All values in the table were calculated with PBEsol using VASP 6.6.1. They cover the effective hole mass, formation energy, mean nearest-neighbour distance and effective electron mass of 10 crystals that contain magnesium.

```
crystal,structure,hole mass (mₑ),formation energy (eV/atom),mean nearest-neighbour distance (Å),electron mass (mₑ)
MgZnCdTeSe2,Cmc2_1,0.3,-0.726,2.5472,0.11
Mg2Ag4Ge2Te5S3,P1,0.3,-0.306,2.4534,0.19
MgSiP2,I-42d,0.3,-0.415,2.3218,0.34
Mg2AlTlBr8,Cmmm,0.5,-1.247,2.6247,0.49
MgZn7O8,Cm,0.5,-1.644,1.9713,0.17
Mg5CdSe4S2,Cm,0.6,-1.163,2.4937,0.20
CsKMg2F6,Fm-3m,1.1,-3.262,2.2147,0.47
Mg6ZnCdO8,Cm,1.1,-2.333,1.9823,0.29
MgZn3Ge2O8,R-3m,1.2,-1.810,1.8752,0.25
Mg2AlGa3O8,R-3m,1.4,-2.455,1.9536,0.30
```

A larger mean nearest-neighbour distance mostly goes with a smaller effective hole mass. Mg2AlTlBr8 has a larger mean nearest-neighbour distance than Mg2Ag4Ge2Te5S3, 2.6247 Å against 2.4534 Å, but a larger effective hole mass, 0.5 mₑ against 0.3 mₑ. This runs against the trend. Likewise, Mg5CdSe4S2 has a larger mean nearest-neighbour distance than MgSiP2 (2.4937 Å vs. 2.3218 Å) but the larger effective hole mass of the two (0.6 mₑ vs. 0.3 mₑ). The largest mean nearest-neighbour distance belongs to Mg2AlTlBr8 and the smallest mean nearest-neighbour distance to MgZn3Ge2O8. A similar mean nearest-neighbour distance does not imply a similar effective hole mass: MgZn7O8 has 1.9713 Å and 0.5 mₑ, Mg2AlGa3O8 has 1.9536 Å and 1.4 mₑ.